**Crystals of space group P6_3/mmc compared by density and volume per atom**

Calculations with PET-MAD-S 1.6 in UPET 0.3.1 provided the density and volume per atom of 12 crystals of space group P6_3/mmc, which are summarized in the table below. Note on the table: the mean atomic mass follows from the formula and is not an output of the calculations.

| crystal | mean atomic mass (u) | density (g/cm³) | volume per atom (Å³) |
|---|---|---|---|
| ScTe | 86.3 | 5.64 | 25.4 |
| HgTe | 164.1 | 7.66 | 35.6 |
| WMoN2 | 77.0 | 12.67 | 10.1 |
| Pd2Ge | 95.2 | 10.64 | 14.9 |
| YMg2 | 45.8 | 2.90 | 26.3 |
| Si | 28.1 | 2.31 | 20.2 |
| PdGe | 89.5 | 7.37 | 20.2 |
| CaCuAs | 59.5 | 4.97 | 19.9 |
| Ni2Ge | 63.3 | 9.16 | 11.5 |
| LuAl3 | 64.0 | 5.77 | 18.4 |
| InAu2 | 169.6 | 14.75 | 19.1 |
| LaAu3 | 182.5 | 13.39 | 22.6 |

There is a general tendency for the mean atomic mass to be higher in crystals whose density is higher. Not every pair follows the rule. For WMoN2 the density is 12.67 g/cm³ and for HgTe it is 7.66 g/cm³, yet the mean atomic mass of WMoN2 (77.0 u) is lower than that of HgTe (164.1 u). The heavier atoms of HgTe would by themselves make it denser than WMoN2. However, its volume per atom of 35.6 Å³, compared with 10.1 Å³ for WMoN2, is large enough that HgTe ends up less dense. Density is the ratio of mass to volume, so this accounts for the difference completely. The same kind of deviation is seen between Ni2Ge and ScTe. The density of Ni2Ge is higher than that of ScTe (9.16 g/cm³ and 5.64 g/cm³), and yet the mean atomic mass of Ni2Ge is lower, at 63.3 u against 86.3 u. Although the atoms of ScTe are heavier than those of Ni2Ge, ScTe is the less dense of the two. This follows from the volume per atom, which is 25.4 Å³ for ScTe and 11.5 Å³ for Ni2Ge. Since density is mean atomic mass over volume per atom, the larger volume outweighs the heavier atoms. The highest density in the table belongs to InAu2, at 14.75 g/cm³, and the lowest to Si, at 2.31 g/cm³.